**Computed lattice thermal conductivity at 300 K and mean nearest-neighbour distance for crystals that contain cadmium**

Below are lattice thermal conductivity at 300 K and mean nearest-neighbour distance of 15 crystals that contain cadmium, calculated with PET-OMat-S+D3(BJ) using UPET.

| crystal | lattice thermal conductivity at 300 K (W/(m K)) | mean nearest-neighbour distance (Å) |
|---|---|---|
| KCdP (P4/nmm) | 3 | 2.923 |
| RbCdP (P4/nmm) | 3 | 2.960 |
| Cd3TeSe2 (I-4m2) | 3 | 2.688 |
| ZnCd3Te4 (P-43m) | 4 | 2.719 |
| BeCd3Se4 (P-43m) | 5 | 2.402 |
| BaCd2P2 (P-3m1) | 5 | 2.772 |
| ZnCdTe2 (P-4m2) | 5 | 2.694 |
| Zn3CdTe4 (Pmm2) | 7 | 2.660 |
| Zn3CdSe4 (P-4m2) | 7 | 2.481 |
| CdS (P6_3mc) | 10 | 2.539 |
| BeCdSe2 (P-4m2) | 10 | 2.354 |
| Zn3CdS4 (P-4m2) | 12 | 2.360 |
| CdS (wurtzite) | 13 | 2.539 |
| Zn3CdS4 (Pmm2) | 14 | 2.356 |
| Zn3CdO4 (P-4m2) | 15 | 2.020 |

A larger mean nearest-neighbour distance usually goes with a lower lattice thermal conductivity at 300 K. BaCd2P2 breaks the pattern relative to Cd3TeSe2, with a larger mean nearest-neighbour distance (2.772 Å vs 2.688 Å) but a higher lattice thermal conductivity at 300 K (5 W/(m K) vs 3 W/(m K)). The 4 crystals that contain sulfur have a mean lattice thermal conductivity at 300 K of 12 W/(m K), the others 6 W/(m K).